**Computed surface energy, mean nearest-neighbour distance, density of states near the Fermi level and work function for a set of films that contain copper**

Calculations with PBEsol, carried out in the unnamed code, gave the surface energy, mean nearest-neighbour distance, density of states near the Fermi level and work function of 10 films that contain copper shown in the table.

| crystal | crystal structure | film | surface energy (J/m²) | mean nearest-neighbour distance (Å) | DOS within 0.2 eV of the Fermi level (states/eV per atom) | work function (eV) |
|---|---|---|---|---|---|---|
| LaInCu2(110) | Heusler | 7.2 Å | 1.09 | 2.776 | 0.636 | 3.23 |
| ThCu2(10-11) | P6/mmm | 10.1 Å | 1.35 | 2.614 | 0.831 | 3.24 |
| BaCu2As2(100) | I4/mmm | 6.3 Å | 0.90 | 2.538 | 0.539 | 3.85 |
| CuAuSn2(11-20) | P312 | 7.3 Å | 0.84 | 2.625 | 0.502 | 4.26 |
| MnInCu4(10-10) | P6_3mc | 4.2 Å | 1.47 | 2.489 | 0.575 | 4.32 |
| Al2Co3Cu3(10-10) | R-3m | 3.5 Å | 2.16 | 2.324 | 0.764 | 4.39 |
| Ni2Cu7(10-10) | P-31m | 15.0 Å | 2.21 | 2.449 | 0.572 | 4.49 |
| Al2NiCu(110) | P4/mmm | 4.1 Å | 1.53 | 2.465 | 0.351 | 4.73 |
| Zn2NiCu(110) | Pmmm | 10.4 Å | 1.49 | 2.489 | 0.435 | 4.83 |
| MgCu4P2(001) | P4_2/mnm | 5.6 Å | 1.17 | 2.290 | 0.291 | 4.99 |

When the crystals were compared pairwise, the one with the higher density of states near the Fermi level usually had the smaller work function. An exception was Al2Co3Cu3(10-10), whose density of states near the Fermi level of 0.764 states/eV per atom exceeded the 0.539 states/eV per atom of BaCu2As2(100), while its work function of 4.39 eV was larger than the 3.85 eV of BaCu2As2(100). Among these crystals, the density of states near the Fermi level reached its maximum of 0.831 states/eV per atom for ThCu2(10-11) and its minimum of 0.291 states/eV per atom for MgCu4P2(001).